Computed band gaps in crystals that contain oxygen

The table below lists the band gaps of 14 crystals that contain oxygen, which I calculated with G0W0@PBE in VASP 6.6.1. The crystal structures had been relaxed with PBEsol before these calculations. The mean atomic mass was derived from the formula rather than from the runs.

| crystal | mean atomic mass (u) | band gap (eV) |
|---|---|---|
| BaSrHf2O6 (Amm2) | 67.79 | 5.2 |
| ScGaCu2O4 (P-3m1) | 38.22 | 2.2 |
| ZnCO3 (R-3c) | 25.08 | 6.2 |
| NbAlO4 (C2/m) | 30.65 | 5.7 |
| HfSiGeSnO8 (I-4) | 43.83 | 4.5 |
| GaNO4 (I-4) | 24.62 | 6.9 |
| Ti2SiO6 (C2) | 24.42 | 6.3 |
| Ba2H3NO6 (P-62m) | 32.31 | 5.8 |
| Y2GaInO6 (P-6m2) | 45.83 | 3.8 |
| Zr3HfO8 (C2/m) | 48.35 | 5.2 |
| YAgO2 (P6_3/mmc) | 57.19 | 4.1 |
| YGa2InO6 (R3) | 43.92 | 4.0 |
| LaScPbO4 (I4mm) | 65.01 | 3.0 |
| TiPbSO2 (P4mm) | 63.83 | 2.4 |

The band gap ranged from 2.2 eV for ScGaCu2O4 up to 6.9 eV for GaNO4. There was a general tendency for a higher mean atomic mass to go with a smaller band gap. BaSrHf2O6 and ScGaCu2O4 did not fit this. The mean atomic mass of BaSrHf2O6 was higher (67.79 u against 38.22 u), but its band gap was larger, 5.2 eV against 2.2 eV.